**Table of volume per atom, density and minimum direct gap for crystals of four elements**

This table holds calculated values of the volume per atom, density and minimum direct gap for 13 crystals of four elements. The calculations were done in the unnamed plane-wave code at the PBE0+SOC level. We should keep in mind that the mean atomic mass comes from the formula alone, not from the calculations.

```json
[
  {"crystal": "AlGaIn2Sb4", "structure": "R3m", "mean atomic mass (u)": 102, "volume per atom (Å³)": 31.93, "density (g/cm³)": 5.3, "minimum direct gap (eV)": 0.8},
  {"crystal": "AlGaIn2As4", "structure": "R3m", "mean atomic mass (u)": 78, "volume per atom (Å³)": 25.56, "density (g/cm³)": 5.1, "minimum direct gap (eV)": 1.3},
  {"crystal": "Zn3Hg2SeS4", "structure": "I-4m2", "mean atomic mass (u)": 80, "volume per atom (Å³)": 22.65, "density (g/cm³)": 5.9, "minimum direct gap (eV)": 1.9},
  {"crystal": "AlGaIn2N4", "structure": "R3m", "mean atomic mass (u)": 48, "volume per atom (Å³)": 13.10, "density (g/cm³)": 6.1, "minimum direct gap (eV)": 2.3},
  {"crystal": "AlGaIn2P4", "structure": "R3m", "mean atomic mass (u)": 56, "volume per atom (Å³)": 22.93, "density (g/cm³)": 4.1, "minimum direct gap (eV)": 2.4},
  {"crystal": "Zn3Cd2SeS4", "structure": "I-4m2", "mean atomic mass (u)": 63, "volume per atom (Å³)": 22.56, "density (g/cm³)": 4.6, "minimum direct gap (eV)": 2.9},
  {"crystal": "Mg2Zn3SeS4", "structure": "I-4m2", "mean atomic mass (u)": 45, "volume per atom (Å³)": 21.61, "density (g/cm³)": 3.5, "minimum direct gap (eV)": 4.1},
  {"crystal": "TiZn2PbO6", "structure": "R3", "mean atomic mass (u)": 48, "volume per atom (Å³)": 11.14, "density (g/cm³)": 7.2, "minimum direct gap (eV)": 4.3},
  {"crystal": "Zn3Be2SeS4", "structure": "I-4m2", "mean atomic mass (u)": 42, "volume per atom (Å³)": 18.13, "density (g/cm³)": 3.9, "minimum direct gap (eV)": 4.5},
  {"crystal": "TiZn2SnO6", "structure": "R3", "mean atomic mass (u)": 39, "volume per atom (Å³)": 10.68, "density (g/cm³)": 6.1, "minimum direct gap (eV)": 5.5},
  {"crystal": "TiZn2GeO6", "structure": "R3", "mean atomic mass (u)": 35, "volume per atom (Å³)": 9.81, "density (g/cm³)": 5.9, "minimum direct gap (eV)": 5.6},
  {"crystal": "HfTiZn2O6", "structure": "R3", "mean atomic mass (u)": 45, "volume per atom (Å³)": 10.85, "density (g/cm³)": 6.9, "minimum direct gap (eV)": 5.8},
  {"crystal": "ZrTiZn2O6", "structure": "R3", "mean atomic mass (u)": 37, "volume per atom (Å³)": 10.90, "density (g/cm³)": 5.6, "minimum direct gap (eV)": 5.8}
]
```

For the volume per atom, the two extremes are AlGaIn2Sb4, at 31.93 Å³, and TiZn2GeO6, at 9.81 Å³. Crystals with a larger minimum direct gap mostly have a smaller volume per atom, although this is a tendency rather than a strict rule. Not every pair follows this. Although Zn3Cd2SeS4 has a larger minimum direct gap than AlGaIn2N4 (2.9 eV against 2.3 eV), its volume per atom is larger (22.56 Å³ against 13.10 Å³). Averaged over the 5 crystals that contain oxygen, the volume per atom is 10.68 Å³, compared with 22.31 Å³ for the remaining crystals. Whether every one of these crystals can be made is not something these calculations can answer. Some exist only as calculated structures.